The table below lists the density of states near the Fermi level and volume per atom of 9 crystals that contain tungsten, as calculated with HSE06 in the unnamed code.

```
crystal             DOS within 0.2 eV of the Fermi level (states/eV per atom)  volume per atom (Å³)
WSi2 (I4/mmm)                                                            0.05                13.362
VW3 (Fm-3m)                                                              0.32                15.095
LaWO4 (Cmmm)                                                             0.34                14.337
WMo (CsCl type)                                                          0.42                15.614
WMoN2 (P-6m2)                                                            0.43                 9.967
HfW2 (cubic Laves)                                                       0.27                18.183
LuWO4 (Cmmm)                                                             0.36                12.551
AlWO4 (Cmmm)                                                             0.06                 9.844
ScWO4 (Cmmm)                                                             0.09                11.500
```

No crystal in the table exceeds WMoN2 in density of states near the Fermi level, which reaches 0.43 states/eV per atom there, and none falls below WSi2, at 0.05 states/eV per atom. Knowing the density of states near the Fermi level of a crystal in this table tells us little about its volume per atom.